Table of crystals that contain tellurium with band gaps

Below are 7 crystals that contain tellurium. The columns give their band gaps. These values come from vdW-DF3-opt1 calculations in Quantum ESPRESSO. The crystal structures were relaxed beforehand with HSE06+D3. The mean atomic mass does not come from the calculations. The formula fixes it.

| crystal | band gap (eV) | mean atomic mass (u) |
|---|---|---|
| TeH27C17 (P-1) | 2.0 | 7.98 |
| Mg2Sc2Te2S3 (P-3m1) | 1.6 | 54.43 |
| Mg2Ga2Te2S3 (P-3m1) | 1.2 | 59.94 |
| Al2Bi2Te3S3 (Pm) | 0.5 | 95.09 |
| Y2Bi2Te3S3 (Pm) | 0.6 | 107.48 |
| In2Bi2Te3S3 (Pm) | 0.4 | 112.66 |
| Bi2Sb2Te3S3 (Pm) | 0.2 | 114.05 |

TeH27C17 has the largest band gap in the table, at 2.0 eV. Bi2Sb2Te3S3 has the smallest, at 0.2 eV. Crystals with a higher mean atomic mass mostly have a smaller band gap. This is a tendency, not a strict rule. An exception: Y2Bi2Te3S3 has a mean atomic mass of 107.48 u, above the 95.09 u of Al2Bi2Te3S3. Its band gap, 0.6 eV, is larger than the 0.5 eV of Al2Bi2Te3S3. The 4 crystals that contain bismuth have a mean band gap of 0.4 eV. The remaining crystals average 1.6 eV.